What follows are calculated elastic constant C33, minimum optical phonon frequency, elastic constant C12 and elastic constant C44 for 11 crystals of four elements. I did the calculations in UPET at the PET-OMAD-S level.

| crystal | structure | C33 (GPa) | min. optical phonon at Γ (cm⁻¹) | C12 (GPa) | C44 (GPa) |
|---|---|---|---|---|---|
| Ta2W3C2N3 | P3m1 | 756.0 | 78 | 206.0 | 211 |
| HfVWC3 | P3m1 | 478.3 | 101 | 163.3 | 210 |
| TaW4Si9Ge | I4mm | 465.0 | 65 | 126.6 | 161 |
| HfNbWC3 | P3m1 | 447.9 | 96 | 168.1 | 201 |
| HfTiVN3 | P3m1 | 395.2 | 130 | 146.7 | 186 |
| TiNbSiC | R3m | 310.0 | 160 | 112.1 | 41 |
| CdCu3Se2S2 | P3m1 | 120.7 | 30 | 64.7 | 11 |
| MgHg3Se2S2 | P3m1 | 79.2 | 16 | 47.5 | 10 |
| GaIn2SbAs2 | I-4m2 | 70.6 | 40 | 23.8 | 30 |
| GaAuSiSe4 | I-4 | 63.5 | 34 | 23.2 | 27 |
| BaSrHgSb2 | P3m1 | 50.4 | 56 | 32.2 | 20 |

There is a loose tendency for crystals with a higher elastic constant C44 to have a higher elastic constant C33 too. GaIn2SbAs2 and CdCu3Se2S2 don't fit the trend. Although GaIn2SbAs2 has the higher elastic constant C44 (30 GPa versus 11 GPa), its elastic constant C33 is lower: 70.6 GPa against 120.7 GPa. The same happens with GaAuSiSe4 and MgHg3Se2S2. The elastic constant C44 is 27 GPa for GaAuSiSe4 and 10 GPa for MgHg3Se2S2, so the elastic constant C44 of GaAuSiSe4 is higher, and still the elastic constant C33 of GaAuSiSe4 (63.5 GPa) is lower than that of MgHg3Se2S2 (79.2 GPa). Among the 4 crystals that contain tungsten, the mean elastic constant C44 is 196 GPa, compared with 46 GPa for the remaining ones. Ta2W3C2N3 comes out on top in elastic constant C44 at 211 GPa, while MgHg3Se2S2 sits at the bottom with 10 GPa.